**Crystals with the antifluorite structure compared by lattice parameter a, elastic constant C11 and elastic constant C12**

The table lists lattice parameter a, elastic constant C11 and elastic constant C12 for 8 crystals with the antifluorite structure, all calculated with MACE-MPA-0 in MACE.

\begin{tabular}{lrrr}
\hline
crystal & a (Å) & C11 (GPa) & C12 (GPa) \\
\hline
Ir2P & 5.550 & 553.38 & 149.1 \\
Rh2P & 5.522 & 469.74 & 116.2 \\
Co2P & 5.145 & 382.71 & 120.1 \\
Ni2Si & 5.332 & 216.88 & 125.0 \\
Zn2Pt & 5.963 & 115.40 & 93.6 \\
Mg2Pt & 6.256 & 104.94 & 44.6 \\
Cd2Pt & 6.444 & 92.26 & 68.8 \\
Hg2Sn & 7.086 & 29.37 & 26.6 \\
\hline
\end{tabular}

A tendency is clear: where the lattice parameter a is larger, the elastic constant C12 is mostly lower. Compare Ir2P with Co2P: Ir2P has the larger lattice parameter a, 5.550 Å against 5.145 Å, and still its elastic constant C12 (149.1 GPa) is higher than that of Co2P (120.1 GPa). Looking at the lattice parameter a alone, the range runs from 5.145 Å for Co2P to 7.086 Å for Hg2Sn.